Results for films with (111) faces: electron affinity, surface energy, minimum direct gap and ionisation energy

Using GPAW 26.7.0 with r2SCAN, we computed electron affinity, surface energy, minimum direct gap and ionisation energy for 9 films with (111) faces. The values follow.

| crystal | crystal structure | film | electron affinity (eV) | surface energy (J/m²) | minimum direct gap (eV) | ionisation energy (eV) |
|---|---|---|---|---|---|---|
| Rb2SnBr6(111) | Fm-3m | 18.4 Å | 4.80 | 0.074 | 1.8 | 6.63 |
| K2S(111) | antifluorite | 12.7 Å | 0.77 | 0.203 | 2.6 | 3.32 |
| Rb2PtI6(111) | Fm-3m | 19.3 Å | 4.96 | 0.073 | 0.8 | 5.70 |
| Rb2TeCl6(111) | Fm-3m | 6.1 Å | 3.35 | 0.074 | 3.2 | 6.30 |
| Rb2PdCl6(111) | Fm-3m | 22.8 Å | 5.50 | 0.101 | 1.5 | 7.01 |
| SrF2(111) | fluorite | 16.6 Å | 0.87 | 0.429 | 7.3 | 8.11 |
| Ba2Si(111) | antifluorite | 9.3 Å | 1.61 | 0.345 | 0.6 | 2.01 |
| Cs2SnBr6(111) | Fm-3m | 6.2 Å | 4.34 | 0.079 | 2.3 | 6.59 |
| Na2S(111) | antifluorite | 7.5 Å | 1.23 | 0.299 | 2.9 | 4.17 |

SrF2(111) shows the highest surface energy here (0.429 J/m²), while Rb2PtI6(111) shows the lowest (0.073 J/m²). Where the surface energy is higher, the electron affinity is usually smaller.

One case against the tendency is Rb2PdCl6(111) versus Rb2TeCl6(111): surface energy 0.101 J/m² against 0.074 J/m², but electron affinity 5.50 eV against 3.35 eV, so the electron affinity of Rb2PdCl6(111) is larger. For the 4 entries that contain rubidium, the mean surface energy comes to 0.081 J/m², compared with 0.271 J/m² for the rest.